Crystals of space group P-6m2: volume per atom and density

For 12 crystals of space group P-6m2 we compute the volume per atom and density with PBEsol, using Quantum ESPRESSO, and collect the results in the table below. The column of mean atomic masses follows from the formulas and owes nothing to the calculations.

| crystal | volume per atom (Å³) | mean atomic mass (u) | density (g/cm³) |
|---|---|---|---|
| La2GaNi8Cu | 14.168 | 73 | 8.60 |
| Sc2V | 19.035 | 47 | 4.10 |
| TiAlW | 15.519 | 86 | 9.23 |
| Li5Mg | 20.610 | 10 | 0.79 |
| Mn3Pt2Re3 | 13.211 | 139 | 17.50 |
| HfNb5N6 | 10.563 | 61 | 9.52 |
| GeC | 12.210 | 42 | 5.76 |
| ZrTi2 | 18.275 | 62 | 5.66 |
| Ta2Nb3N5 | 10.637 | 71 | 11.09 |
| SnPb | 37.798 | 163 | 7.16 |
| Ca2SeS | 29.137 | 48 | 2.72 |
| Y4P2O3 | 17.762 | 52 | 4.84 |

Crystals with a higher density mostly have a higher mean atomic mass as well. Compare Ta2Nb3N5 with SnPb. The density of Ta2Nb3N5 is higher (11.09 g/cm³ against 7.16 g/cm³), while its mean atomic mass is lower (71 u against 163 u). Density equals mean atomic mass over volume per atom. The atoms of SnPb are heavier than those of Ta2Nb3N5, but the volume per atom, 37.798 Å³ against 10.637 Å³, is larger still in proportion, and so SnPb is the less dense crystal.